A table of formation energy, minimum direct gap and effective hole mass for crystals of space group P2/m

In the following table, 6 crystals of space group P2/m are compared by their formation energy, minimum direct gap and effective hole mass, each value calculated with PBE in Quantum ESPRESSO 7.5.

| crystal | formation energy (eV/atom) | minimum direct gap (eV) | hole mass (mₑ) |
|---|---|---|---|
| SrLi8MgB4O12 | -2.402 | 4.68 | 5.935 |
| ZrHf3O8 | -3.438 | 3.74 | 2.094 |
| ZrTi3O8 | -3.078 | 1.99 | 2.340 |
| YSc2InN4 | -1.270 | 0.82 | 0.420 |
| Y6ScInN8 | -1.473 | 0.53 | 0.442 |
| LaSc2AlN4 | -1.244 | 0.36 | 0.405 |

On the whole, a higher formation energy goes with a smaller minimum direct gap in this table. Against this trend, SrLi8MgB4O12 has a higher formation energy than ZrHf3O8 (-2.402 eV/atom and -3.438 eV/atom), but a minimum direct gap that is larger, 4.68 eV as opposed to 3.74 eV. The formation energy spans from -3.438 eV/atom for ZrHf3O8 up to -1.244 eV/atom for LaSc2AlN4. A mean formation energy of -2.973 eV/atom is found for the 3 crystals that contain oxygen, compared with -1.329 eV/atom for the others.